**Change in volume per atom and distance to the site's neighbours of copper-doped crystals**

For 14 copper-doped crystals, we calculated the change in volume per atom and distance to the site's neighbours with PBEsol, using GPAW 26.7.0. The results are collected in the table below.

\begin{tabular}{lrrrr}
\hline
crystal & crystal structure & defect & change in volume (\%) & mean distance to neighbours (Å) \\
\hline
Zn2CdS3 & P3m1 & Cu-doped, cell of 36 atoms & -2.12 & 2.259 \\
Li3Mg3Hg2 & P-6m2 & Cu-doped, cell of 24 atoms & -1.90 & 2.912 \\
CaPbS2 & R-3m & Cu-doped, cell of 28 atoms & -1.84 & 2.742 \\
Al6Ag & C2/m & Cu-doped, cell of 28 atoms & -1.43 & 2.798 \\
ZnCdAsI & R3m & Cu-doped, cell of 28 atoms & -1.38 & 2.305 \\
Li2ZnGe & F-43m & Cu-doped, cell of 32 atoms & -1.33 & 2.570 \\
Al3Ag & Cmmm & Cu-doped, cell of 32 atoms & -1.19 & 2.789 \\
LiZn3 & P6\_3/mmc & Cu-doped, cell of 24 atoms & -1.03 & 2.659 \\
Zn3Cd2S5 & R3m & Cu-doped, cell of 30 atoms & -0.86 & 2.297 \\
AlAs & zinc blende & Cu-doped, cell of 32 atoms & -0.78 & 2.372 \\
Ti3Au & Pm-3n & Cu-doped, cell of 32 atoms & -0.75 & 2.789 \\
Fe2As & P4/nmm & Cu-doped, cell of 24 atoms & -0.74 & 2.523 \\
Li3Ga2 & R-3m & Cu-doped, cell of 35 atoms & -0.65 & 2.825 \\
PtRu2 & R32 & Cu-doped, cell of 24 atoms & -0.29 & 2.698 \\
\hline
\end{tabular}

The largest distance to the site's neighbours in the table belongs to Cu-doped Li3Mg3Hg2 (2.912 Å), and the smallest to Cu-doped Zn2CdS3 (2.259 Å). The distance to the site's neighbours does not follow the change in volume per atom in any evident way here. A mean distance to the site's neighbours of 2.287 Å is found for the 3 crystals that contain cadmium, compared with 2.698 Å for the rest.